Below you find the volume per atom and density for 8 crystals that contain tin. The numbers are calculated values. We used PET-OMAD-S in UPET 0.3.1. The mean atomic mass is not a calculated result. It follows from the formula.

```
crystal     structure  mean atomic mass (u)  volume per atom (Å³)  density (g/cm³)
WSnO4          P4/mmm                 61.09                  10.5             9.67
GeSnO4        P-42_1m                 42.56                  10.8             6.57
Si3GeSn2C4       P3m1                 44.23                  14.4             5.11
CoAg2Sn        P4/nmm                 98.35                  16.0            10.23
Cu2AgSn          P3m1                 88.42                  16.3             9.00
GeSn2C2           R3m                 66.81                  17.0             6.52
CuAg5Sn6          R-3                109.60                  21.8             8.36
GeSn             R-3m                 95.67                  28.8             5.52
```

Compare the mean atomic mass with the volume per atom. On the whole, a higher mean atomic mass comes with a larger volume per atom. Compare CoAg2Sn with GeSn2C2. The mean atomic mass is 98.35 u for CoAg2Sn and 66.81 u for GeSn2C2. By the tendency, you would expect the opposite of what we find: the volume per atom of CoAg2Sn is smaller, 16.0 Å³ against 17.0 Å³. Of all crystals here, GeSn has the largest volume per atom: 28.8 Å³. WSnO4 has the smallest volume per atom: 10.5 Å³.